Calculated maximum shift of a host atom and outward shift of the neighbours of point defects in crystals that contain germanium

The table below lists the maximum shift of a host atom and outward shift of the neighbours of 7 point defects in crystals that contain germanium, and every value in it was calculated with Tersoff in LAMMPS 22 Jul 2025.

\begin{tabular}{lrrrr}
\hline
crystal & crystal structure & defect & max. shift of a host atom (Å) & mean outward shift of neighbours (Å) \\
\hline
SiGe11 & Cm & Ge vacancy (site 5 of 11), cell of 23 atoms & 0.17 & 0.1 \\
SiGe & C2/c & Ge-on-Si antisite, cell of 64 atoms & 0.04 & 0.0 \\
Si3Ge & R-3m & Si vacancy (next to 3 Ge and 1 Si), cell of 31 atoms & 0.23 & 0.1 \\
Si13Ge & R3m & Ge-on-Si antisite (site 7 of 13), cell of 42 atoms & 0.04 & 0.0 \\
Si9Ge5 & Cm & Si vacancy (site 6 of 9), cell of 27 atoms & 0.21 & 0.2 \\
Si2Ge & Cm & Ge vacancy (next to 2 Ge and 2 Si), cell of 23 atoms & 0.18 & 0.1 \\
Si5Ge7 & R3 & Si vacancy (site 3 of 5), cell of 23 atoms & 0.21 & 0.2 \\
\hline
\end{tabular}

The outward shift of the neighbours and the maximum shift of a host atom generally go up together here: where the outward shift of the neighbours is larger, the maximum shift of a host atom is usually larger too. The comparison of the Si vacancy in Si9Ge5 with the Si vacancy in Si3Ge goes against the trend. Although the Si vacancy in Si9Ge5 has the larger outward shift of the neighbours of the two, 0.2 Å rather than 0.1 Å, its maximum shift of a host atom is smaller: 0.21 Å against 0.23 Å.